Worked example: effective hole mass and minimum direct gap of crystals that contain sulfur

The table below lists the effective hole mass and minimum direct gap of 11 crystals that contain sulfur, all calculated with PBE+D3(BJ) in VASP 6.6.1. The crystal structures had been relaxed with PBEsol before these calculations.

| crystal | structure | hole mass (mₑ) | minimum direct gap (eV) |
|---|---|---|---|
| CsCSN | Pnma | 4.26 | 4.3 |
| Cs2S3 | Cmc2_1 | 3.25 | 1.5 |
| Rb2S3 | Cmc2_1 | 2.75 | 1.4 |
| NaLiS2 | P3m1 | 1.46 | 1.2 |
| LiAgCS3 | Cc | 1.02 | 1.6 |
| Mg5TeS4 | R3m | 0.45 | 1.2 |
| MgZn3TeS3 | P3m1 | 0.29 | 0.4 |
| Zn4TeSeS2 | P3m1 | 0.28 | 0.4 |
| Zn5Se4S | R3m | 0.27 | 1.4 |
| Zn3Hg2SeS4 | R3m | 0.23 | 0.6 |
| Cd3HgSe2S2 | Pmm2 | 0.14 | 0.4 |

The effective hole mass is largest for CsCSN, at 4.26 mₑ, and smallest for Cd3HgSe2S2, at 0.14 mₑ. Compare the minimum direct gap with the effective hole mass: where one is larger, the other is usually larger too. LiAgCS3 and Rb2S3 go against this. The minimum direct gap is larger for LiAgCS3 (1.6 eV) than for Rb2S3 (1.4 eV), whereas the effective hole mass of LiAgCS3, 1.02 mₑ, is smaller than that of Rb2S3, 2.75 mₑ. Among the crystals that contain selenium, 4 in number, the effective hole mass averages 0.23 mₑ. The other crystals average 1.93 mₑ.